This table covers 13 crystals of space group Pnnm. Its columns hold the density and mean nearest-neighbour distance, which we obtain from PBEsol calculations in VASP. The formula fixes the mean atomic mass, so no calculation enters it.

| crystal | mean atomic mass (u) | density (g/cm³) | mean nearest-neighbour distance (Å) |
|---|---|---|---|
| MgBe2B2O6 | 14.54 | 3.181 | 1.51 |
| SiN | 21.05 | 2.783 | 1.74 |
| GeC | 42.32 | 5.803 | 1.77 |
| CrB4 | 19.05 | 4.385 | 1.79 |
| Ba2CoSe2Cl2O6 | 50.65 | 4.838 | 2.02 |
| Pd2B | 74.55 | 9.967 | 2.10 |
| Pt2B | 133.66 | 17.238 | 2.15 |
| Hf2N | 123.66 | 13.718 | 2.22 |
| PtAs2 | 114.97 | 10.324 | 2.46 |
| CuPtGe2 | 100.97 | 10.494 | 2.49 |
| InSe | 96.90 | 6.306 | 2.65 |
| PdBi2 | 174.79 | 11.126 | 2.73 |
| Ca3In2Sb4 | 92.99 | 5.160 | 2.95 |

Ca3In2Sb4 has the largest mean nearest-neighbour distance in the table, 2.95 Å, and MgBe2B2O6 has the smallest mean nearest-neighbour distance, 1.51 Å. On the whole, the crystals with the larger mean nearest-neighbour distance also have the higher mean atomic mass. Ca3In2Sb4 and Pt2B break the tendency. The mean nearest-neighbour distance is larger for Ca3In2Sb4 (2.95 Å, against 2.15 Å), while the mean atomic mass is lower for Ca3In2Sb4 (92.99 u, against 133.66 u). Another exception appears when we compare InSe with Hf2N. Although InSe shows the larger mean nearest-neighbour distance (2.65 Å against 2.22 Å for Hf2N), its mean atomic mass is lower, with 96.90 u against 123.66 u.